## Transverse speed of sound, formation energy and elastic constant C33 of crystals of two elements

Calculations with HSE06 in the unnamed code give the transverse speed of sound, formation energy and elastic constant C33 of the 9 crystals of two elements listed here.

| crystal | structure | transverse speed of sound (km/s) | formation energy (eV/atom) | C33 (GPa) |
|---|---|---|---|---|
| Ti3N2 | R-3m | 5.53 | -1.6156 | 481 |
| NbGe2 | P6_222 | 3.88 | -0.4124 | 427 |
| RuSn2 | I4/mcm | 2.77 | -0.1994 | 237 |
| TiCu2 | P6/mmm | 2.88 | -0.0336 | 266 |
| WGe2 | I4/mmm | 3.73 | 0.0546 | 434 |
| CuAg | WC type | 1.86 | 0.1079 | 161 |
| V2Co | I4/mcm | 2.66 | 0.1294 | 418 |
| CoSn | P6/mmm | 3.11 | 0.1655 | 312 |
| CoMo2 | I4/mcm | 3.49 | 0.3528 | 463 |

The highest elastic constant C33 in the table belongs to Ti3N2 (481 GPa), the lowest to CuAg (161 GPa). On the whole, the elastic constant C33 and the transverse speed of sound rise together: where the elastic constant C33 is higher, the transverse speed of sound is mostly higher too. The trend does not hold everywhere. Compared with TiCu2, V2Co has a higher elastic constant C33 (418 GPa against 266 GPa), but its transverse speed of sound is lower (2.66 km/s against 2.88 km/s).